# Crystals of space group Immm compared by mean nearest-neighbour distance and longitudinal speed of sound

We calculated the mean nearest-neighbour distance and longitudinal speed of sound of 12 crystals of space group Immm with MACE-MPA-0 in MACE 0.3.16, and the results are listed below.

```
crystal    mean nearest-neighbour distance (Å)  longitudinal speed of sound (km/s)
Ba2Sn3                                   3.276                                 2.8
TaNb2C3                                  2.237                                 7.9
Y2ScIn2N5                                2.342                                 6.7
Co5NiPt2                                 2.583                                 5.4
Zr2VN3                                   2.203                                 7.4
Ca2MgSe3                                 2.858                                 5.0
LuY2N3                                   2.413                                 6.5
Mg2NiO3                                  2.122                                 8.1
Lu2In3N5                                 2.337                                 5.7
Zr2MoN3                                  2.248                                 6.8
Nb2NiSi2                                 2.421                                 7.4
Nb3RuO8                                  2.024                                 7.4
```

If you sort the crystals by longitudinal speed of sound, the mean nearest-neighbour distance generally falls as you go, if not at every single step. Not every crystal fits, though. Nb2NiSi2 has a higher longitudinal speed of sound than Lu2In3N5 (7.4 km/s against 5.7 km/s), yet a larger mean nearest-neighbour distance (2.421 Å against 2.337 Å).